For 9 crystals that contain cadmium, the band gap and mean nearest-neighbour distance were calculated with r2SCAN using the unnamed code. The results are collected in the following table. The mean atomic mass listed in the table is not a result of the calculations but follows directly from the chemical formula.

| crystal | band gap (eV) | mean atomic mass (u) | mean nearest-neighbour distance (Å) |
|---|---|---|---|
| CaCd3F8 (Pm-3m) | 4.362 | 44.1 | 2.3384 |
| MgCdSe2 (Cm) | 2.062 | 73.7 | 2.5921 |
| Mg3Zn2CdTe6 (P31m) | 1.848 | 90.1 | 2.7144 |
| BaCdPF (P4/nmm) | 1.454 | 74.9 | 2.6747 |
| Zn2CdSe3 (I2_12_12_1) | 0.833 | 80.0 | 2.5238 |
| ZnCd3Hg2O6 (Cm) | 0.490 | 75.0 | 2.1060 |
| LiCdPd6 (P4/mmm) | 0.000 | 94.7 | 2.7314 |
| Cd2Cu4Si2Te3Se5 (Cm) | 0.000 | 82.1 | 2.4403 |
| LaCd (CsCl type) | 0.000 | 125.7 | 3.4057 |

Crystals with a higher mean atomic mass tend to have a smaller band gap, although the relation is not strict. One departure from the trend concerns Mg3Zn2CdTe6 and ZnCd3Hg2O6. With a mean atomic mass of 90.1 u, Mg3Zn2CdTe6 lies above ZnCd3Hg2O6 at 75.0 u, but its band gap, 1.848 eV, is larger than that of ZnCd3Hg2O6, 0.490 eV.